**Volumes per atom in crystals that contain zirconium, computed values**

This table holds the volumes per atom of 9 crystals that contain zirconium. The numbers come from revPBE calculations run in VASP. The mean atomic mass is not a calculated result. It follows from the formula.

```
crystal	mean atomic mass (u)	volume per atom (Å³)
ZrB2 (P6/mmm)	37.61	10.4
ZrO2 (P2_1/c)	41.07	12.2
Zr3TiN4 (P4/mmm)	47.20	11.7
ZrB (rock salt)	51.02	14.9
ZrB (P4/mmm)	51.02	17.5
ZrC (rock salt)	51.62	13.2
ZrN (rock salt)	52.62	12.3
BaZrO3 (cubic perovskite)	55.31	15.5
ZrS (rock salt)	61.64	18.1
```

The volume per atom is largest for ZrS (18.1 Å³) and smallest for ZrB2 (10.4 Å³). Crystals with a larger volume per atom tend to have a higher mean atomic mass as well.

Compare ZrB (P4/mmm) (volume per atom 17.5 Å³, mean atomic mass 51.02 u) with ZrN (volume per atom 12.3 Å³, mean atomic mass 52.62 u). ZrB (P4/mmm) has the larger volume per atom, yet the lower mean atomic mass. Compare ZrO2 and ZrN. The volume per atom is nearly equal (12.2 Å³ and 12.3 Å³). The mean atomic mass, however, is 41.07 u and 52.62 u.